Poisson's ratio and shear modulus of crystals that contain magnesium, calculated values

For 16 crystals that contain magnesium, the Poisson's ratio and shear modulus were computed with SevenNet-l3i5 in SevenNet 0.13.0. The table shows them. The mean atomic mass column comes from the formula, not from the calculations.

```
crystal     structure  mean atomic mass (u)  Poisson's ratio  shear modulus (GPa)
MgZnCdCuO4         Pm                  41.2             0.39                   25
MgZn3Cd2O6         Cm                  45.1             0.38                   30
Mg2Zn3CdO6         R3                  37.8             0.35                   37
MgCd2SeS2        P3m1                  65.4             0.35                   16
Mg3Al2O6          R3m                  20.3             0.35                   54
MgZn2Se3        I-4m2                  65.3             0.34                   18
MgZn2Se3         P3m1                  65.3             0.34                   18
Mg3Zn3W2N8         Pm                  46.8             0.34                   42
MgZnCdSe3        P3m1                  73.2             0.34                   17
Lu4MgHgS8       F-43m                  84.4             0.34                   24
Mg3Al2S6           R3                  29.0             0.29                   19
Mg4ZrSiO8        C2/m                  24.6             0.29                   68
Mg4Ta2O9         P321                  40.2             0.29                   45
MgSb2O6      P4_2/mnm                  40.4             0.26                   93
Mg3NiSi2O8     Pmc2_1                  22.6             0.25                   71
MgMn2B2          Cmmm                  31.2             0.23                   83
```

As a tendency, a higher mean atomic mass goes with a lower shear modulus. Not every pair follows the tendency. Mg3Zn3W2N8 has a higher mean atomic mass than Mg3Al2S6 (46.8 u against 29.0 u), yet its shear modulus of 42 GPa is higher than the 19 GPa of Mg3Al2S6. Likewise, the mean atomic mass of MgSb2O6 is higher than that of Mg3Al2O6 (40.4 u and 20.3 u), yet its shear modulus is higher, with 93 GPa for MgSb2O6 and 54 GPa for Mg3Al2O6. Of the crystals, 4 contain selenium. Their mean shear modulus is 17 GPa, that of the others 49 GPa.

Some of these crystals exist only on paper, and calculations like these do not tell whether all of them can be made.